Calculations with PBEsol in the unnamed code supply the maximum shift of a host atom and outward shift of the neighbours of the 8 point defects in crystals that contain indium shown below.

| crystal | crystal structure | defect | max. shift of a host atom (Å) | mean outward shift of neighbours (Å) |
|---|---|---|---|---|
| AlInIr6 | P4/mmm | Ir-on-Al antisite, cell of 32 atoms | 0.0 | -0.011 |
| AlIn6Sb7 | R3 | Al-on-In antisite (site 2 of 2), cell of 42 atoms | 0.1 | -0.124 |
| AlGaInSb3 | Cm | Ga-on-In antisite, cell of 36 atoms | 0.1 | -0.127 |
| AlIn2AsP2 | Cm | In-on-Al antisite, cell of 36 atoms | 0.1 | 0.139 |
| GaInSb2 | R3m | Ga-on-In antisite (site 2 of 2), cell of 32 atoms | 0.2 | -0.118 |
| Ga4InP5 | R3m | Ga vacancy (site 2 of 4), cell of 29 atoms | 0.2 | -0.162 |
| Ga2In2AsN3 | R3m | N vacancy (next to 1 Ga), cell of 31 atoms | 0.5 | -0.504 |
| In2Ag2SO3 | Pm | Ag vacancy (next to 1 O and 1 S), cell of 31 atoms | 0.7 | 0.037 |

The outward shift of the neighbours and the maximum shift of a host atom do not appear to be related in any systematic way here. The largest maximum shift of a host atom in the table belongs to the Ag vacancy in In2Ag2SO3 (0.7 Å). The smallest is that of the Ir-on-Al antisite in AlInIr6 (0.0 Å). Taking separately the 4 crystals that contain aluminium, one obtains a mean maximum shift of a host atom of 0.1 Å. The remaining crystals give 0.4 Å.